For 9 point defects in crystals that contain vanadium, outward shift of the neighbours and maximum shift of a host atom were calculated with PET-OMAD-S, using UPET. The results are tabulated below.

```
crystal	crystal structure	defect	mean outward shift of neighbours (Å)	max. shift of a host atom (Å)
V3Mo5	Im-3m	V vacancy, cell of 31 atoms	-0.02	0.0
ZrV2	cubic Laves	V-on-Zr antisite, cell of 24 atoms	-0.07	0.1
VMoN2	P-3m1	V vacancy, cell of 35 atoms	0.06	0.1
TaV2MoC4	C2/m	Mo vacancy, cell of 31 atoms	-0.03	0.1
Ta2VN3	P3	V vacancy (3-fold site), cell of 35 atoms	0.07	0.1
V2H	I4_1/amd	H vacancy, cell of 23 atoms	-0.11	0.1
V2AlC	P6_3/mmc	C-on-Al antisite, cell of 32 atoms	-0.06	0.1
V3Al3N8	P-6	N vacancy (next to 3 Al), cell of 27 atoms	-0.10	0.1
VWN2	Imm2	W vacancy, cell of 31 atoms	0.06	0.1
```

Within these crystals, maximum shift of a host atom says little about outward shift of the neighbours. The largest outward shift of the neighbours in the table belongs to the V vacancy in Ta2VN3 (0.07 Å), the smallest to the H vacancy in V2H (−0.11 Å).